# Table of change in volume per atom and distance to the site's neighbours for gallium-doped crystals

Values of change in volume per atom and distance to the site's neighbours are given for 10 gallium-doped crystals. All were calculated with PBE in VASP.

```json
[
  {"crystal": "Nb3Pb", "crystal structure": "Pm-3n", "defect": "Ga-doped, cell of 32 atoms", "change in volume (%)": -1.140, "mean distance to neighbours (Å)": 2.88},
  {"crystal": "InSb", "crystal structure": "wurtzite", "defect": "Ga-doped, cell of 36 atoms", "change in volume (%)": -0.922, "mean distance to neighbours (Å)": 2.74},
  {"crystal": "WSi2", "crystal structure": "I4/mmm", "defect": "Ga-doped, cell of 27 atoms", "change in volume (%)": 0.700, "mean distance to neighbours (Å)": 2.66},
  {"crystal": "RhSi", "crystal structure": "P2_13", "defect": "Ga-doped, cell of 32 atoms", "change in volume (%)": 0.761, "mean distance to neighbours (Å)": 2.59},
  {"crystal": "SrTi2PbO6", "crystal structure": "I4mm", "defect": "Ga-doped, cell of 40 atoms", "change in volume (%)": 5.888, "mean distance to neighbours (Å)": 2.57},
  {"crystal": "Si3Ge5Sn2", "crystal structure": "R3m", "defect": "Ga-doped, cell of 30 atoms", "change in volume (%)": 0.230, "mean distance to neighbours (Å)": 2.51},
  {"crystal": "HfC", "crystal structure": "zinc blende", "defect": "Ga-doped, cell of 32 atoms", "change in volume (%)": -1.116, "mean distance to neighbours (Å)": 2.14},
  {"crystal": "InN", "crystal structure": "wurtzite", "defect": "Ga-doped, cell of 36 atoms", "change in volume (%)": -1.647, "mean distance to neighbours (Å)": 2.01},
  {"crystal": "MgZnO2", "crystal structure": "P-4m2", "defect": "Ga-doped, cell of 32 atoms", "change in volume (%)": 0.834, "mean distance to neighbours (Å)": 1.91},
  {"crystal": "K2Sn2O3", "crystal structure": "R-3m", "defect": "Ga-doped, cell of 28 atoms", "change in volume (%)": -0.810, "mean distance to neighbours (Å)": 1.89}
]
```

Between change in volume per atom and distance to the site's neighbours there is no evident correlation here. The largest change in volume per atom in the table belongs to Ga-doped SrTi2PbO6 (5.888 %), the smallest change in volume per atom to Ga-doped InN (−1.647 %). For the 3 entries that contain oxygen, the mean change in volume per atom is 1.971 %, compared with −0.448 % for all other entries.